### Band gap on the k-point mesh, volume per atom and formation energy of crystals of space group C2/c that contain fluorine from calculation

Calculations with PBE+U in VASP supply the band gap on the k-point mesh, volume per atom and formation energy of the 12 crystals of space group C2/c that contain fluorine gathered in the following table. A gap below 0.1 eV counts as zero.

| crystal | gap on the k-point mesh (eV) | volume per atom (Å³) | formation energy (eV/atom) |
|---|---|---|---|
| Gd3B2O6F3 | 5.40 | 11.92 | -3.73 |
| BaScCoF7 | 3.35 | 14.62 | -3.66 |
| CaCoF4 | 3.56 | 12.92 | -3.27 |
| SrCoF5 | 2.28 | 16.28 | -3.12 |
| MgCoF5 | 2.01 | 12.36 | -2.88 |
| CrNiAgF6 | 2.54 | 15.42 | -2.36 |
| KNi2F6 | 1.59 | 14.82 | -2.35 |
| CrSnO2F2 | 0.00 | 14.39 | -2.35 |
| CrSO4F | 2.86 | 12.22 | -2.21 |
| MnAsO2F2 | 0.69 | 13.21 | -2.20 |
| NiBiO2F2 | 0.25 | 13.28 | -1.78 |
| CoSO4F | 0.92 | 12.45 | -1.76 |

Broadly, the band gap on the k-point mesh and the formation energy move in opposite directions, with some exceptions. One exception is CrSO4F: its band gap on the k-point mesh is larger than that of MgCoF5 (2.86 eV against 2.01 eV), yet its formation energy, -2.21 eV/atom, is higher than that of MgCoF5, -2.88 eV/atom. Between Gd3B2O6F3 and CoSO4F lies the full spread in formation energy, from -3.73 eV/atom to -1.76 eV/atom.